The following table reports calculated density and effective hole mass for 10 crystals of space group Cmmm, obtained with PBE in Quantum ESPRESSO.

\begin{tabular}{lrr}
\hline
crystal & density (g/cm³) & hole mass (mₑ) \\
\hline
MnGeO4 & 5.5 & 1.65 \\
Ta2O5 & 7.4 & 2.24 \\
ScTaO4 & 6.6 & 2.21 \\
MgZnBr4 & 4.1 & 1.34 \\
HfSiO4 & 7.2 & 1.73 \\
Ti3GeO8 & 4.6 & 2.14 \\
ScSbO4 & 5.2 & 1.73 \\
ZrGeO4 & 5.5 & 1.79 \\
BaTi3Pb2O9 & 7.3 & 0.65 \\
La2YAl3O9 & 6.0 & 0.86 \\
\hline
\end{tabular}

Values of the effective hole mass span the interval between 0.65 mₑ, found for BaTi3Pb2O9, and 2.24 mₑ, found for Ta2O5. We find no evident connection between the density and the effective hole mass for this set of crystals. A comparison of Ta2O5 and BaTi3Pb2O9 reveals a clear difference in effective hole mass (2.24 mₑ and 0.65 mₑ) despite nearly equal values of the density (7.4 g/cm³ and 7.3 g/cm³).